Crystals that contain fluorine: calculated minimum direct gaps

The following table reports calculated minimum direct gaps for 12 crystals that contain fluorine, obtained with AM05 in VASP. Prior to these calculations, the crystal structures were relaxed with r2SCAN. The column for the mean atomic mass contains values derived from the chemical formulae, not from the calculations.

```
crystal      structure  minimum direct gap (eV)  mean atomic mass (u)
CaF2          fluorite                     7.66                 26.02
CaF2            rutile                     6.98                 26.02
CaF2          P6_3/mmc                     6.08                 26.02
CaF2              Pnnm                     6.99                 26.02
CaF2              Pnma                     7.79                 26.02
Rb2KScF6         Fm-3m                     6.69                 36.90
Sr2Li2SeSF2       P4mm                     3.28                 42.27
ZrIn2F6           C2/m                     3.24                 48.32
Sr2Cu2SeSF2       P4mm                     1.39                 56.42
Cd2HgF6          P-3m1                     1.89                 59.93
Ba2CuO2F          R-3m                     2.32                 64.87
Sr2Au2SeSF2       P4mm                     0.33                 89.78
```

The minimum direct gap ranges from 0.33 eV for Sr2Au2SeSF2 to 7.79 eV for CaF2 (Pnma). For the majority of entries, a crystal whose mean atomic mass is higher than that of another has a smaller minimum direct gap. For Ba2CuO2F and Sr2Cu2SeSF2 the trend is reversed: Ba2CuO2F has the higher mean atomic mass of the two (64.87 u against 56.42 u), while its minimum direct gap is larger (2.32 eV against 1.39 eV). Averaged over the 5 crystals that contain calcium, the minimum direct gap is 7.10 eV, against 2.73 eV for the others.